Crystals that contain barium: band gap and density

We start from a table of 18 crystals that contain barium. The columns give the band gap and density, which were obtained from PBEsol calculations run in the unnamed plane-wave code.

| crystal | structure | band gap (eV) | density (g/cm³) |
|---|---|---|---|
| BaAl3Cu | I4mm | 0.00 | 4.4 |
| BaSr3Te4 | Pm-3m | 1.53 | 5.0 |
| BaGe | Cmcm | 0.00 | 5.5 |
| Ba2SrTi3O9 | P4/mmm | 1.81 | 5.9 |
| BaO | rock salt | 1.84 | 6.2 |
| Ba2LaNbO6 | Fm-3m | 3.08 | 6.2 |
| Ba2Cu3As2O2 | I4/mmm | 0.00 | 6.7 |
| Ba2ZrGeO6 | Fm-3m | 3.90 | 6.8 |
| Ba3TiSn2O9 | P-3m1 | 2.69 | 6.9 |
| Ba2TiRuO6 | P4/mmm | 0.00 | 6.9 |
| Ba3Sr2Ta2Nb2O15 | P3m1 | 3.13 | 6.9 |
| BaSn3 | Cu3Au type | 0.00 | 7.0 |
| BaCo2Ge2 | I4/mmm | 0.00 | 7.1 |
| PaBa2NdO6 | Fm-3m | 0.49 | 7.1 |
| BaAg2Ge2 | I4/mmm | 0.00 | 7.5 |
| BaMg2Hg3O6 | C2/m | 2.06 | 7.7 |
| Ba2CaHf3O9 | P-3m1 | 3.59 | 7.8 |
| BaSrRh4Ge4 | C2/m | 0.00 | 7.9 |

The density alone does not settle the band gap. For Ba2CaHf3O9 and BaSrRh4Ge4, the density is 7.8 g/cm³ and 7.9 g/cm³, nearly equal, but the band gap is 3.59 eV and 0.00 eV. Plotting band gap against density for this table would show a scatter without a clear trend. If we pick out the 11 crystals that contain oxygen, their mean band gap is 2.05 eV, compared with 0.22 eV for the remaining ones.